For 9 crystals of four elements, the table gives the density and volume per atom as calculated in CP2K 2026.2 at the PBE level. Mean atomic masses need no calculation of the kind above. They are read off the chemical formula.

```
crystal      structure  density (g/cm³)  mean atomic mass (u)  volume per atom (Å³)
Hf2SiGeO8          I-4             7.96                 48.81                 10.19
ZrHfAlN3          P3m1             8.57                 56.45                 10.93
CoIrSiGe          Pmm2            10.86                 87.97                 13.45
ZrHf2NbO8         C222             6.63                 55.76                 13.96
Hf2SiGeSe2       P-4m2             9.13                102.61                 18.67
AlGa7As6N2          R3             5.44                 62.04                 18.92
InSbAsN           P3m1             5.68                 81.38                 23.80
Ge2SnTe2Se        Imm2             5.81                 99.69                 28.50
AlIn3Sb2As2         Cm             5.02                 95.60                 31.65
```

There is a tendency for the volume per atom to be smaller when the density is higher. CoIrSiGe and Hf2SiGeO8 run counter to this tendency. The density of CoIrSiGe (10.86 g/cm³) exceeds that of Hf2SiGeO8 (7.96 g/cm³), whereas the volume per atom of CoIrSiGe (13.45 Å³) is larger than that of Hf2SiGeO8 (10.19 Å³). Density is mean atomic mass over volume per atom. For CoIrSiGe the volume per atom is larger than for Hf2SiGeO8, but the mean atomic mass of 87.97 u against 48.81 u is higher by more, so CoIrSiGe is denser. Of all entries, CoIrSiGe has the highest density (10.86 g/cm³) and AlIn3Sb2As2 the lowest density (5.02 g/cm³). The mean density is 9.32 g/cm³ among the 3 crystals that contain silicon and 6.19 g/cm³ among the rest. Not all of these crystals are necessarily possible to make, and calculations of this kind cannot decide this. Some exist only on paper.